Below are minimum optical phonon frequency and volume per atom of 8 crystals that contain beryllium. They come from PBEsol calculations run in VASP. The mean atomic mass is not a result of the calculations. It follows from the formula.

\begin{tabular}{lrrr}
\hline
crystal & mean atomic mass (u) & min. optical phonon at Γ (cm⁻¹) & volume per atom (Å³) \\
\hline
Be3CdF8 (C2/m) & 24.3 & -367 & 9.16 \\
BeCu2S2 (I4/mmm) & 40.0 & -332 & 14.00 \\
BaBeTe2 (R-3m) & 100.4 & -132 & 29.28 \\
BeSnSe2 (R-3m) & 71.4 & -103 & 19.94 \\
NaBeSb (P6\_3/mmc) & 51.3 & 49 & 22.69 \\
NaBeP (P6\_3/mmc) & 21.0 & 102 & 16.89 \\
SrBe2N2 (I4/mcm) & 26.7 & 121 & 11.69 \\
ZnBeGe2N4 (I-4) & 34.5 & 197 & 10.22 \\
\hline
\end{tabular}

The minimum optical phonon frequency ranges from −367 cm⁻¹ for Be3CdF8 to 197 cm⁻¹ for ZnBeGe2N4. Knowing the mean atomic mass of a crystal here says little about its minimum optical phonon frequency. Imaginary phonon frequencies appear in the table with a negative sign. Where they occur, the structure is not stable in its present form.